The table lists ionisation energy and minimum direct gap for 14 sheets that contain hafnium. All values were calculated at the HSE06@PBE level with GPAW. Structure relaxation was carried out with PBE+D3(BJ) prior to the calculations reported here.

| crystal | form | ionisation energy (eV) | minimum direct gap (eV) |
|---|---|---|---|
| ZrHfO4 | single layer | 9.063 | 6.6 |
| HfBrN | 2 layers | 6.807 | 3.4 |
| HfS2 | parallel, S over Hf | 6.861 | 3.1 |
| ZrHf2Se6 | 3 layers | 5.872 | 2.0 |
| ZrHfS4 | 3 layers | 6.873 | 2.0 |
| HfPtS4 | 3 layers | 6.447 | 1.9 |
| ZrHfSeS3 | single layer | 6.495 | 1.8 |
| ZrHf2Se3S3 | 2 layers | 6.211 | 1.7 |
| Hf4Se3S5 | 3 layers | 6.373 | 1.6 |
| Hf2Se3S | single layer | 6.090 | 1.5 |
| ZrHfSe3S | single layer | 6.095 | 1.4 |
| Zr2HfSe6 | 2 layers | 5.889 | 1.3 |
| ZrHf3Se8 | 2 layers | 5.870 | 1.2 |
| ZrHfSe4 | 2 layers | 5.875 | 1.1 |

Minimum direct gap ranges from 1.1 eV for ZrHfSe4 to 6.6 eV for ZrHfO4. In most cases, the larger the minimum direct gap, the higher the ionisation energy. ZrHf2Se6 and Hf4Se3S5 do not follow this tendency. The minimum direct gap of ZrHf2Se6 is larger (2.0 eV vs. 1.6 eV), yet its ionisation energy is lower than that of Hf4Se3S5 (5.872 eV vs. 6.373 eV). Mean minimum direct gap: 1.5 eV for the 9 crystals that contain selenium, 3.4 eV for the rest.